## Computed formation energy, density and mean nearest-neighbour distance for crystals of space group Pmm2

I calculated the formation energy, density and mean nearest-neighbour distance of 7 crystals of space group Pmm2 with PBE, using VASP 6.6.1, and collect the results in the table below.

| crystal | formation energy (eV/atom) | density (g/cm³) | mean nearest-neighbour distance (Å) |
|---|---|---|---|
| Al2CuAg | −0.0657 | 6.1 | 2.682 |
| Nb3VP4 | −0.9503 | 6.1 | 2.481 |
| Cu5AgSn2 | 0.0257 | 8.9 | 2.678 |
| Zr4Hf3Si | −0.0892 | 8.9 | 2.998 |
| InCdAg2 | −0.0351 | 9.1 | 2.988 |
| NiAg5Sn2 | 0.0230 | 9.5 | 2.854 |
| CoAgAu2 | 0.2389 | 14.2 | 2.783 |

As a rule, though not without exception, a crystal with a higher formation energy also has a higher density here. The trend breaks down for Cu5AgSn2 relative to InCdAg2. Its formation energy is higher, at 0.0257 eV/atom against −0.0351 eV/atom, but its density is lower, at 8.9 g/cm³ against 9.1 g/cm³. PBE usually gives volumes slightly larger than measured, and hence densities that are slightly too low.